## Computed distance to the site's neighbours, change in volume per atom, substitution energy and maximum gap near the Fermi level for cadmium-doped crystals

Below are calculated distance to the site's neighbours, change in volume per atom, substitution energy and maximum gap near the Fermi level for 9 cadmium-doped crystals. The values come from LDA calculations run in CP2K 2026.2.

| crystal | crystal structure | defect | mean distance to neighbours (Å) | change in volume (%) | substitution energy (eV) | max. gap near the Fermi level (eV) |
|---|---|---|---|---|---|---|
| MgZnO2 | Cm | Cd-doped, cell of 24 atoms | 2.155 | 2.592 | 3.4 | 1.31 |
| AlF3 | R-3c | Cd-doped, cell of 32 atoms | 2.089 | 1.959 | 9.9 | 6.61 |
| ZnCu2GeS4 | I-42m | Cd-doped, cell of 40 atoms | 2.492 | 1.354 | 0.6 | 0.48 |
| AlAgTe2 | I-42d | Cd-doped, cell of 32 atoms | 2.766 | 0.941 | 1.0 | 1.11 |
| BiIO | P4/nmm | Cd-doped, cell of 24 atoms | 2.339 | 0.198 | 1.2 | 1.65 |
| CaF2 | fluorite | Cd-doped, cell of 48 atoms | 2.324 | −0.063 | 5.7 | 6.13 |
| GaIn2P3 | P3m1 | Cd-doped, cell of 24 atoms | 2.484 | −0.443 | 1.0 | 0.39 |
| ZnIn2Se4 | I-4 | Cd-doped, cell of 35 atoms | 2.610 | −0.642 | 1.0 | 0.83 |
| GaS | P6_3/mmc | Cd-doped, −2.25% biaxial strain in the (0001) plane, cell of 32 atoms | 2.465 | −1.085 | 1.7 | 1.24 |

Cd-doped AlAgTe2 has the largest distance to the site's neighbours in the table (2.766 Å), and Cd-doped AlF3 has the smallest distance to the site's neighbours (2.089 Å). Crystals with a higher substitution energy tend to have a smaller distance to the site's neighbours. Compare Cd-doped AlAgTe2 and Cd-doped ZnCu2GeS4: substitution energy 1.0 eV and 0.6 eV, distance to the site's neighbours 2.766 Å and 2.492 Å. Despite the higher substitution energy, Cd-doped AlAgTe2 has the larger distance to the site's neighbours. Charge state: neutral. Reservoir for exchanged atoms: the pure elements.